For 17 crystals that contain magnesium, densities of states near the Fermi level were calculated with PW91 in FLEUR MaX-R8.1 and are tabulated below. Structures were relaxed beforehand with PBEsol. The mean atomic mass requires no calculation beyond the formula.

```
crystal         structure  DOS within 0.2 eV of the Fermi level (states/eV per atom)  mean atomic mass (u)
MgRu2         cubic Laves                                                       1.23                  75.5
MgZr3          Cu3Au type                                                       1.01                  74.5
MgNi3C              Pm-3m                                                       0.86                  42.5
Mg2Sb        antifluorite                                                       0.67                  56.8
LuMgIn3Tl3          P-4m2                                                       0.51                 144.6
MgPbBi2            P4/mmm                                                       0.50                 162.4
Mg2Cd        antifluorite                                                       0.49                  53.7
MgSb2              I4/mcm                                                       0.45                  89.3
LuMgGa3In3          P-4m2                                                       0.44                  94.1
MgCu2         cubic Laves                                                       0.41                  50.5
Mg3Zn          Cu3Au type                                                       0.41                  34.6
Mg2AgPt            P4/mmm                                                       0.36                  87.9
MgInAu2Sn           P-6m2                                                       0.36                 130.4
MgAg2                Cmcm                                                       0.32                  80.0
MgCuBi       half-Heusler                                                       0.19                  98.9
Mg2CuO3              Immm                                                       0.11                  26.7
Mg3Sn2As2O2        I4/mmm                                                       0.05                  54.7
```

MgRu2 has the highest density of states near the Fermi level (1.23 states/eV per atom), Mg3Sn2As2O2 the lowest (0.05 states/eV per atom). No clear trend links the density of states near the Fermi level to the mean atomic mass for these crystals. Some of these crystals exist only on paper, and calculations of this kind do not show whether all can be made.